# Point defects in crystals that contain molybdenum and their maximum atomic spin moment and gap between filled and empty levels

Below are 6 point defects in crystals that contain molybdenum. For each, the maximum atomic spin moment and gap between filled and empty levels are given. The values come from HSE06 calculations in VASP 6.6.1. The geometries come from an earlier relaxation with r2SCAN.

| crystal | crystal structure | defect | max. spin moment of an atom (μB) | gap between filled and empty levels (eV) |
|---|---|---|---|---|
| Mo2SeS3 | – | 8.33% P, sheet | 0.190 | 0.5 |
| MoTe2 | – | 12.5% As, sheet | 0.276 | 0.5 |
| Ba3MoO6 | C2/m | P-doped, cell of 30 atoms | 0.322 | 1.7 |
| MoSeS | – | 12.5% Cl, sheet | 0.785 | 0.9 |
| ZnMoO4 | P2/c | Cu-doped, cell of 24 atoms | 0.788 | 2.9 |
| MoBiF6 | R-3 | Sb-doped, cell of 32 atoms | 2.624 | 3.4 |

In most cases a larger gap between filled and empty levels goes with a larger maximum atomic spin moment. This is a tendency, not a law. Not every pair fits. For P-doped Ba3MoO6 the gap between filled and empty levels is 1.7 eV and the maximum atomic spin moment is 0.322 μB. For MoSeS with 12.5% Cl they are 0.9 eV and 0.785 μB. The maximum atomic spin moment of P-doped Ba3MoO6 is smaller, although its gap between filled and empty levels is larger.